Point defects in crystals that contain oxygen: distance to the site's neighbours and substitution energy

The table lists distance to the site's neighbours and substitution energy for 13 point defects in crystals that contain oxygen. We compute every value with PBE, running VASP 6.6.1.

```
crystal    crystal structure                                                               defect  mean distance to neighbours (Å)  substitution energy (eV)
BaHfFe2O6                 R3                                           Co-doped, cell of 30 atoms                           2.1016                     1.288
SiO2                P4_2/mnm                                           Ag-doped, cell of 24 atoms                           2.0085                    10.348
Al2O3                   R-3c                                            V-doped, cell of 40 atoms                           2.0098                     2.560
YAuO2               P6_3/mmc  H-doped, −1.5% biaxial strain in the (0001) plane, cell of 32 atoms                           2.1610                     4.700
AlGaO3                   R3c                                           Ti-doped, cell of 40 atoms                           2.0513                    −1.822
ZrHfO4                  P2_1                                           Cu-doped, cell of 24 atoms                           2.1709                    11.412
HfAl2CdO6              P-3m1                                           Ag-doped, cell of 40 atoms                           2.3362                     2.861
MgZn2O3                 Imm2                                           Mn-doped, cell of 30 atoms                           2.0487                     0.220
VInB2O6                  R-3                                           Pb-doped, cell of 40 atoms                           2.4422                     3.402
MgZnO2                  P3m1                                            N-doped, cell of 36 atoms                           2.0225                     5.715
NbFeO4                  Cmmm                                            F-doped, cell of 36 atoms                           2.2207                    −1.145
WO3                   P4/nmm                                           Nb-doped, cell of 32 atoms                           1.9413                    −0.080
LiNbMnO4              P4_322                                            F-doped, cell of 28 atoms                           2.0421                     0.999
```

Sorting by distance to the site's neighbours doesn't sort the crystals by substitution energy in any clear way. All defects here carry no charge. Their energies refer to atoms exchanged with the pure elements.